We calculated the mean nearest-neighbour distances of 16 crystals of space group Pmm2 with SevenNet-l3i5+D3(BJ) as implemented in SevenNet 0.13.0, and the table that follows reports the values obtained. No calculation was needed for the mean atomic mass, which is obtained directly from the chemical formula.

| crystal | mean atomic mass (u) | mean nearest-neighbour distance (Å) |
|---|---|---|
| Si3SnO8 | 28 | 1.806 |
| Zr2SiGeO8 | 34 | 1.925 |
| Sr2ZrTiO6 | 41 | 2.091 |
| BaSrTi2O6 | 42 | 2.086 |
| Zr2HfTiO8 | 45 | 2.014 |
| BaSrZr2O6 | 50 | 2.233 |
| AlGaAsP | 51 | 2.381 |
| Ba2TiSnO6 | 54 | 2.147 |
| AlGaTeS2 | 58 | 2.348 |
| BaSrHf2O6 | 68 | 2.237 |
| GaInAsP | 73 | 2.451 |
| AlInSbP | 74 | 2.517 |
| SrHf2PbO6 | 75 | 2.163 |
| Zn2Hg2SeS3 | 88 | 2.415 |
| CsRb5Au2Ge8 | 96 | 2.901 |
| W3MoSe8 | 107 | 2.536 |

Crystals with a larger mean nearest-neighbour distance tend to have a higher mean atomic mass as well, although the trend is not strict. An exception to the trend appears when AlGaAsP is compared with SrHf2PbO6. The mean nearest-neighbour distance of AlGaAsP, 2.381 Å, is larger than that of SrHf2PbO6, 2.163 Å, and still its mean atomic mass is lower, 51 u against 75 u.